## Overview of maximum atomic spin moments for crystals that contain oxygen

Below are 12 crystals that contain oxygen with their maximum atomic spin moments, as calculated in Quantum ESPRESSO with WC. These calculations start from structures that had already been relaxed with r2SCAN. The mean atomic mass column is taken from the formula rather than from the calculations.

| crystal | structure | max. spin moment of an atom (μB) | mean atomic mass (u) |
|---|---|---|---|
| FeRuBi2O6 | R3 | 3.458 | 67.09 |
| SrSc2FeO6 | R-3 | 1.627 | 32.94 |
| VWO4 | Pnc2 | 1.570 | 49.80 |
| BaFeO3 | cubic perovskite | 2.796 | 48.23 |
| VWO5 | Pmn2_1 | 0.544 | 44.97 |
| TiVO4 | Pnc2 | 0.756 | 27.13 |
| Ba4TiTa2FeO12 | I4/mmm | 3.533 | 60.35 |
| MgVO3 | Cmcm | 0.691 | 24.65 |
| TiTaNbVO8 | Pm | 1.580 | 41.72 |
| Ba2MnWO6 | Fm-3m | 4.084 | 60.94 |
| Cu2SiO4 | I-42m | 0.569 | 31.31 |
| Ba2FeMoO6 | Fm-3m | 3.554 | 52.24 |

In terms of maximum atomic spin moment, VWO5 sits at the low end with 0.544 μB and Ba2MnWO6 at the high end with 4.084 μB. On the whole, the maximum atomic spin moment and the mean atomic mass go up together: a larger maximum atomic spin moment tends to come with a higher mean atomic mass. TiVO4 and VWO5 go the other way. Although the maximum atomic spin moment of TiVO4 (0.756 μB) is larger than that of VWO5 (0.544 μB), the mean atomic mass of TiVO4 (27.13 u) is lower than that of VWO5 (44.97 u).

Whether all of these crystals can be made is not something these calculations show, and a few of them exist only on paper.